The mean nearest-neighbour distance, density of states at the Fermi level and formation energy of crystals of space group P3m1 that contain sulfur

The table below lists the mean nearest-neighbour distance, density of states at the Fermi level and formation energy of 6 crystals of space group P3m1 that contain sulfur, which I calculated with PBE+D3(BJ) in VASP.

| crystal | mean nearest-neighbour distance (Å) | DOS at the Fermi level (states/eV per atom) | formation energy (eV/atom) |
|---|---|---|---|
| TaSnSe2S2 | 2.5833 | 0.5 | -0.54 |
| NbSn2Se3S3 | 2.6036 | 0.3 | -0.57 |
| TaWTe2S2 | 2.5485 | 0.8 | -0.57 |
| VMoSe3S | 2.4595 | 0.2 | -0.76 |
| VWSe2S2 | 2.4178 | 0.2 | -0.80 |
| TiMoSe2S2 | 2.4514 | 0.2 | -0.96 |

If we sort the table by formation energy, TiMoSe2S2 comes at one end with -0.96 eV/atom and TaSnSe2S2 at the other with -0.54 eV/atom. As a rough rule, the larger the mean nearest-neighbour distance, the higher the formation energy, with some exceptions. Not every pair fits. For NbSn2Se3S3 and TaSnSe2S2 the mean nearest-neighbour distance is 2.6036 Å and 2.5833 Å, the formation energy -0.57 eV/atom and -0.54 eV/atom, so NbSn2Se3S3 has the lower formation energy in spite of its larger mean nearest-neighbour distance.